Distance to the site's neighbours and change in volume per atom in point defects in crystals that contain aluminium

The table lists the distance to the site's neighbours and change in volume per atom of 16 point defects in crystals that contain aluminium, calculated with GFN1-xTB in tblite 0.8.0.

| crystal | crystal structure | defect | mean distance to neighbours (Å) | change in volume (%) |
|---|---|---|---|---|
| AlGaIn2P4 | Cm | 25% Si, −2% biaxial strain in the (001) plane | 2.2633 | -1.1 |
| Al5GaP6 | C222 | 10% Si | 2.3094 | 1.0 |
| Al4BAs5 | R3m | Zn-doped, cell of 30 atoms | 2.4941 | 0.7 |
| Al7As5P2 | R3m | 4.76% Ge | 2.5262 | 1.1 |
| AlGa2As3 | I-4m2 | Mg-doped, cell of 30 atoms | 2.5270 | 0.5 |
| AlGaInP3 | C222_1 | Zn-doped, cell of 24 atoms | 2.5347 | 1.1 |
| Al3Ga4As7 | C2 | Zn-doped, cell of 28 atoms | 2.5530 | 0.2 |
| Al2InP3 | P3m1 | Zn-doped, cell of 24 atoms | 2.5590 | 1.2 |
| Al3Ga3As2P4 | Pmm2 | Sb-doped, cell of 24 atoms | 2.5987 | 1.5 |
| AlGa5As6 | C222 | Ge-doped, cell of 24 atoms | 2.5988 | 0.8 |
| Al3In2As3P2 | R3m | Te-doped, cell of 30 atoms | 2.6147 | 2.2 |
| Al4As3P | Amm2 | Te-doped, cell of 32 atoms | 2.6165 | 3.1 |
| Al5As4P | I-4m2 | Sn-doped, cell of 50 atoms | 2.6890 | 1.3 |
| AlGa4As5 | R3m | Sn-doped, cell of 40 atoms | 2.6991 | 1.1 |
| AlGa2As2P | Cm | 25% Cd, −1% biaxial strain in the (001) plane | 2.7155 | 2.1 |
| Al4AsP3 | Amm2 | 12.5% Pb | 2.7372 | 4.4 |

A larger distance to the site's neighbours tends to accompany a larger change in volume per atom, though not in every case. Although Zn-doped Al3Ga4As7 has a larger distance to the site's neighbours than Al5GaP6 with 10% Si (2.5530 Å and 2.3094 Å), its change in volume per atom of 0.2 % is smaller than the 1.0 % of Al5GaP6 with 10% Si. Of the crystals listed, Al4AsP3 with 12.5% Pb has the largest distance to the site's neighbours (2.7372 Å) and AlGaIn2P4 with 25% Si the smallest (2.2633 Å). The 12 crystals in the table that contain arsenic differ in mean distance to the site's neighbours from the others: 2.6141 Å compared with 2.4166 Å.